**Calculated Poisson's ratio, elastic constant C11, elastic constant C44 and minimum direct gap for crystals that contain chlorine**

This table collects calculated Poisson's ratio, elastic constant C11, elastic constant C44 and minimum direct gap for 6 crystals that contain chlorine, obtained with vdW-DF-cx in SIESTA.

| crystal | Poisson's ratio | C11 (GPa) | C44 (GPa) | minimum direct gap (eV) |
|---|---|---|---|---|
| Mg2PCl (R3m) | 0.35 | 68.9 | 8.7 | 0.3 |
| CsSnCl3 (cubic perovskite) | 0.31 | 60.5 | 6.1 | 0.9 |
| KPbCl3 (cubic perovskite) | 0.36 | 69.7 | 2.9 | 1.9 |
| Cd2I3Cl (R-3m) | 0.28 | 45.5 | 5.9 | 1.9 |
| LiNbCl6 (R-3) | 0.22 | 38.8 | 15.5 | 2.1 |
| K5ICl4 (R-3m) | 0.27 | 27.9 | 14.3 | 3.8 |

The minimum direct gap of K5ICl4, 3.8 eV, is the largest value in the table, and that of Mg2PCl, 0.3 eV, is the smallest. The minimum direct gap and the elastic constant C11 tend to move in opposite directions: a larger minimum direct gap usually goes with a lower elastic constant C11. An exception is KPbCl3, whose minimum direct gap of 1.9 eV is larger than that of CsSnCl3 (0.9 eV), while its elastic constant C11, 69.7 GPa, is higher than that of CsSnCl3, 60.5 GPa.